# Calculated elastic constant C33 and Young's modulus across crystals that contain silicon

In what follows, 11 crystals that contain silicon are compared by their elastic constant C33 and Young's modulus, all calculated with PET-OMat-S in UPET 0.3.1.

```
crystal,C33 (GPa),Young's modulus (GPa)
Si5SnC6 (R3),466.64,373
Mo2SiN (P4/mmm),421.42,123
Si3GePbC5 (R3m),406.74,301
SiC5N8 (R-3m),340.79,383
Ti3Si3N8 (R3),301.87,153
CoNiRuSi6 (P3m1),222.11,109
CoPd2RuSi8 (R-3m),189.67,106
Si6Ge7Sn2C (P3m1),152.71,81
Si9Pb (R3m),147.15,111
Si7Ge (P-4m2),142.14,143
SiGe2Pb (R3m),84.81,59
```

Across the table, the elastic constant C33 is highest for Si5SnC6 (466.64 GPa) and lowest for SiGe2Pb (84.81 GPa). In general, a higher elastic constant C33 goes together with a higher Young's modulus, though not in every case. Against this tendency, CoNiRuSi6 has a higher elastic constant C33 than Si7Ge (222.11 GPa against 142.14 GPa) but a lower Young's modulus (109 GPa against 143 GPa). Splitting the table, the 3 crystals that contain nitrogen average 354.69 GPa in elastic constant C33, and the rest 226.50 GPa. Whether every one of these crystals can be made is not something these calculations reveal, and some exist only on paper.